The following table contains calculated values of the net spin moment per atom and Fermi velocity for 9 crystals of space group R-3m. The calculations were performed in VASP with LDA. The mean atomic mass is included for reference. It is determined by the formula, not by the calculations.

| crystal | net moment per atom (μB) | mean atomic mass (u) | mean Fermi velocity (×10⁵ m/s) |
|---|---|---|---|
| DyY | 2.347 | 125.7 | 0.81 |
| Fe3Pd | 2.047 | 68.5 | 3.23 |
| CoPt | 1.022 | 127.0 | 3.92 |
| Cr2CO | 0.353 | 33.0 | 2.04 |
| NiAg | 0.027 | 83.3 | 3.14 |
| CoRu | 0.000 | 80.0 | 4.15 |
| CoW | 0.000 | 121.4 | 4.16 |
| FeCo | 0.000 | 57.4 | 3.45 |
| CoIr | 0.000 | 125.6 | 4.21 |

At 4.21 ×10⁵ m/s, the Fermi velocity of CoIr is the highest in this set. That of DyY, at 0.81 ×10⁵ m/s, is the lowest. The net spin moment per atom tends to decrease as the Fermi velocity increases. Crystals whose Fermi velocity is higher mostly show a smaller net spin moment per atom. One exception is Fe3Pd, compared with Cr2CO. Although the Fermi velocity of Fe3Pd is higher (3.23 ×10⁵ m/s against 2.04 ×10⁵ m/s), its net spin moment per atom (2.047 μB) is larger than that of Cr2CO (0.353 μB). For the 5 crystals in the table that contain cobalt, the mean Fermi velocity amounts to 3.98 ×10⁵ m/s. The remaining crystals average 2.31 ×10⁵ m/s.